# Computed formation energy and lattice parameter a across crystals of space group I4/mmm that contain zinc

The table below lists the formation energy and lattice parameter a of 9 crystals of space group I4/mmm that contain zinc, all calculated with PBE in GPAW.

| crystal | formation energy (eV/atom) | a (Å) |
|---|---|---|
| Zn3Ge | 0.1250 | 4.01 |
| ZnAg2 | -0.0392 | 2.91 |
| Li2Zn | -0.1123 | 2.81 |
| Zr2Zn | -0.1766 | 3.28 |
| LiZn2Tl | -0.0196 | 4.17 |
| Li3Zn | -0.1010 | 4.17 |
| Zn2SnTe3 | -0.1692 | 4.25 |
| Mg2Zn | -0.0452 | 3.23 |
| ZnCd2 | 0.0672 | 3.07 |

Looking at lattice parameter a alone, Zn2SnTe3 leads with 4.25 Å, and Li2Zn trails with 2.81 Å. Knowing the formation energy of a crystal here says little about its lattice parameter a.